Minimum direct gap and onset of strong absorption for crystals of four elements

The minimum direct gap and onset of strong absorption given below for 11 crystals of four elements were obtained from TASK calculations performed with VASP. The crystal structures had previously been relaxed with r2SCAN. The mean atomic mass is fixed by the chemical formula and is therefore not a result of the calculations.

| crystal | mean atomic mass (u) | minimum direct gap (eV) | onset of absorption above 10 per μm (eV) |
|---|---|---|---|
| La2AlInO6 (R-3) | 52 | 5.89 | 6.0 |
| La2ScAlO6 (R-3) | 45 | 5.60 | 5.8 |
| Ba2ZrHfO6 (P4/mmm) | 64 | 4.74 | 5.6 |
| ZrSnPb2O6 (P4/mmm) | 72 | 3.89 | 4.8 |
| LuScC3N6 (Cm) | 31 | 3.30 | 4.1 |
| YScC3N6 (Cm) | 23 | 3.29 | 4.1 |
| AlGa4In3P8 (Pm) | 56 | 1.84 | 3.3 |
| AlGa4In3As8 (Pm) | 78 | 0.84 | 2.6 |
| ZnCu2GeS4 (I-4) | 49 | 1.50 | 2.1 |
| AlGa4In3Sb8 (Pm) | 102 | 0.18 | 2.1 |
| CuSiBiS (R3m) | 83 | 1.16 | 2.0 |

As a rule, though not in every case, the onset of strong absorption is higher for crystals whose minimum direct gap is larger. The trend does not hold for ZnCu2GeS4 and AlGa4In3As8. The minimum direct gap is larger for ZnCu2GeS4 (1.50 eV) than for AlGa4In3As8 (0.84 eV), but the onset of strong absorption of ZnCu2GeS4, 2.1 eV, is lower than the 2.6 eV of AlGa4In3As8. The mean onset of strong absorption is 5.5 eV for the 4 crystals that contain oxygen and 2.9 eV for those that do not. The values AlGa4In3P8 3.3 eV, AlGa4In3As8 2.6 eV, AlGa4In3Sb8 2.1 eV show a monotonic decrease in the onset of strong absorption as the varying element descends its group.